Using CP2K with PBEsol, I obtained minimum direct gaps for 7 crystals of space group Cmcm. These are listed in the table. For the structures, I used those obtained earlier by relaxation with r2SCAN. I did not calculate the mean atomic mass. It is taken from the formula of each crystal.

| crystal | minimum direct gap (eV) | mean atomic mass (u) |
|---|---|---|
| Al2SiO5 | 5.711 | 20.26 |
| MgHf2O5 | 4.896 | 57.66 |
| Zr3N2O3 | 2.909 | 43.71 |
| Lu3NbO7 | 2.751 | 66.35 |
| NaNbO3 | 1.733 | 32.78 |
| CsCu2Cl3 | 1.649 | 61.06 |
| Ti3N2O3 | 1.573 | 27.45 |

The minimum direct gap and the mean atomic mass do not appear to be related in any clear way here. Of all the crystals, Al2SiO5 has the largest minimum direct gap, at 5.711 eV, and Ti3N2O3 has the smallest, at 1.573 eV.